**Computed values of mean nearest-neighbour distance, density of states near the Fermi level and formation energy for crystals that contain barium**

I used VASP 6.6.1 with r2SCAN to calculate the mean nearest-neighbour distance, density of states near the Fermi level and formation energy for 8 crystals that contain barium. The table gives the values I obtained.

| crystal | structure | mean nearest-neighbour distance (Å) | DOS within 0.2 eV of the Fermi level (states/eV per atom) | formation energy (eV/atom) |
|---|---|---|---|---|
| BaCd | CsCl type | 3.663 | 0.726 | -0.35 |
| BaLi2 | P6/mmm | 3.378 | 0.709 | 0.05 |
| BaAgF6 | R-3m | 2.088 | 0.679 | -2.24 |
| BaSb2 | P6/mmm | 3.261 | 0.559 | -0.78 |
| BaNa6P | R-3m | 3.158 | 0.487 | -0.11 |
| BaCaPd4As4 | I4/mmm | 2.719 | 0.295 | -0.79 |
| Ba2NbFeO6 | P4/mmm | 2.149 | 0.148 | -2.86 |
| Ba2HgGeO5 | Pmm2 | 2.122 | 0.136 | -1.88 |

- I found the highest formation energy for BaLi2, at 0.05 eV/atom, while the lowest belongs to Ba2NbFeO6, at -2.86 eV/atom.
- As far as I can see, the formation energy tends to be higher where the mean nearest-neighbour distance is larger, with some exceptions.
- For BaCd and BaLi2, the relation is reversed. The mean nearest-neighbour distance of BaCd is larger (3.663 Å against 3.378 Å), but its formation energy is lower (-0.35 eV/atom against 0.05 eV/atom).